**Calculated electron affinity, ionisation energy and band gap for films that contain phosphorus**

Here you will find 7 films that contain phosphorus together with their electron affinity, ionisation energy and band gap. Every value comes from an rSCAN calculation run in GPAW 26.7.0. Before these calculations, the crystal structures had been relaxed with r2SCAN.

```
crystal         crystal structure                    film  electron affinity (eV)  ionisation energy (eV)  band gap (eV)
Al3As2P(110)                    –  12 Å, P at the surface                   4.325                   5.685          1.360
GaIn2P3(010)                 Imm2                  12.1 Å                   3.884                   5.355          1.472
In2AsP(11-20)                 R3m                   6.3 Å                   4.533                   5.336          0.803
AlGa3As3P(010)                 Cm                   9.9 Å                   4.310                   5.450          1.140
GaAlP2(11-20)                P3m1                   3.8 Å                   3.777                   6.166          2.389
Al2PN(11-20)                 P3m1                   8.6 Å                   3.756                   5.282          1.526
GaP(110)              zinc blende                  13.6 Å                   4.381                   5.644          1.263
```

Of all entries, Al2PN(11-20) has the smallest electron affinity and In2AsP(11-20) the largest, at 3.756 eV and 4.533 eV respectively. Looking at electron affinity and band gap side by side, most crystals with a larger electron affinity show a smaller band gap. One exception is Al3As2P(110). Its electron affinity is larger than that of AlGa3As3P(010) (4.325 eV against 4.310 eV), yet its band gap is larger (1.360 eV against 1.140 eV). GaAlP2(11-20) and Al2PN(11-20) have nearly the same electron affinity (3.777 eV and 3.756 eV), but their band gaps clearly differ: 2.389 eV against 1.526 eV. Averaged over the 3 crystals that contain arsenic, the electron affinity is 4.389 eV. For the remaining crystals it is 3.950 eV.